The band gap and maximum atomic spin moment shown here were calculated for 9 crystals that contain bismuth with CP2K 2026.2 at the LDA level. All structures were taken from an earlier relaxation with r2SCAN.

| crystal | structure | band gap (eV) | max. spin moment of an atom (μB) |
|---|---|---|---|
| Sc2TiBiO6 | R3 | 0.000 | 0.54 |
| LaFe2BiO6 | R3 | 0.000 | 3.67 |
| LaFeBi2O6 | R3 | 1.147 | 4.07 |
| LaMnBiO | P4/nmm | 0.374 | 4.25 |
| BiFeO3 | R3c | 0.993 | 3.83 |
| RbV2BiO6 | I-42m | 0.000 | 0.32 |
| Cr3NiBi4 | P-3m1 | 0.000 | 3.75 |
| LaFe2BiO6 | R-3 | 0.379 | 4.00 |
| TiFePbBiO6 | Imm2 | 0.658 | 4.01 |

A larger maximum atomic spin moment tends to come with a larger band gap. LaMnBiO and BiFeO3 go against this. LaMnBiO has the larger maximum atomic spin moment (4.25 μB against 3.83 μB), yet its band gap, 0.374 eV, is smaller than that of BiFeO3, 0.993 eV. A mean maximum atomic spin moment of 3.92 μB holds for the 5 crystals that contain iron. The rest average 2.21 μB.